## Table of calculated shear modulus and maximum zone-centre phonon frequency without LO shift for crystals that contain cobalt

All values of shear modulus and maximum zone-centre phonon frequency without LO shift in the table refer to 8 crystals that contain cobalt and were computed with UPET at the PET-OMat-S level.

```
crystal,shear modulus (GPa),"max. phonon at Γ, no LO shift (cm⁻¹)"
FeCo2Au4 (R-3m),27.61,215
Fe7Co6Ni (P2/m),60.20,278
CrCo3 (R-3m),93.64,244
Hf3Co4Ni2Si6 (C2/m),85.10,506
AlCoIr2 (P3m1),128.16,369
VCo2 (CdI2 type),30.80,255
Co3Au3Sn2 (P-6m2),18.93,215
CoCu4Ag (Cm),42.28,238
```

A higher shear modulus is mostly found in crystals whose maximum zone-centre phonon frequency without LO shift is also higher. This trend does not hold for every pair, however. Of Fe7Co6Ni and CrCo3, Fe7Co6Ni has the higher maximum zone-centre phonon frequency without LO shift (278 cm⁻¹ against 244 cm⁻¹), yet its shear modulus (60.20 GPa) is lower than that of CrCo3 (93.64 GPa). Of all entries, AlCoIr2 shows the highest shear modulus, 128.16 GPa, and Co3Au3Sn2 the lowest, 18.93 GPa.